## Densities of states near the Fermi level of crystals of space group Pm-3m

FLEUR calculations with WC gave the densities of states near the Fermi level of the 11 crystals of space group Pm-3m set out in the table. The crystal structures had been relaxed beforehand with PBEsol. The mean atomic mass is not a calculated result. It follows directly from the formula.

| crystal | mean atomic mass (u) | DOS within 0.2 eV of the Fermi level (states/eV per atom) |
|---|---|---|
| MnFe3N | 47.3 | 1.413 |
| Cr3GaN | 47.9 | 0.985 |
| La3InN | 109.1 | 0.520 |
| Sc3PbC | 70.8 | 0.505 |
| Hf3AlC | 114.9 | 0.486 |
| Sc3AlN | 35.2 | 0.459 |
| Hf3InN4 | 88.3 | 0.312 |
| Sc3AlC | 34.8 | 0.226 |
| Cd3SnTe4 | 120.8 | 0.210 |
| LaB6 | 29.1 | 0.130 |
| Lu3TlC | 148.3 | 0.116 |

Sorting by density of states near the Fermi level does not bring the mean atomic mass into any recognisable order here. The highest density of states near the Fermi level in the table belongs to MnFe3N (1.413 states/eV per atom), and the lowest to Lu3TlC (0.116 states/eV per atom).